Calculated values of energy above the bulk and work function for 8 sheets that contain sulfur are collected in the table. The calculations used rVV10 in the unnamed plane-wave code.

\begin{tabular}{lrrr}
\hline
crystal & form & energy above the bulk (J/m²) & work function (eV) \\
\hline
NbW2S6 & single layer & 0.49 & 5.90 \\
NbS2 & 4 layers & 0.46 & 6.24 \\
VPtSnS6 & 2 layers & 0.45 & 6.05 \\
TiSeS & 5 layers & 0.45 & 5.59 \\
NiPS4 & 2 layers & 0.40 & 5.56 \\
CoSBr & 2 layers & 0.39 & 5.90 \\
TiS5 & 3 layers & 0.34 & 5.37 \\
CoC2S2N2 & 3 layers & 0.32 & 4.95 \\
\hline
\end{tabular}

A tendency is clear: where the work function is larger, the energy above the bulk is mostly higher too. Compare VPtSnS6 with NbW2S6: VPtSnS6 has the larger work function, 6.05 eV against 5.90 eV, and still its energy above the bulk (0.45 J/m²) is lower than that of NbW2S6 (0.49 J/m²). Of the crystals in the table, NbS2 has the largest work function, 6.24 eV, and CoC2S2N2 the smallest work function, 4.95 eV.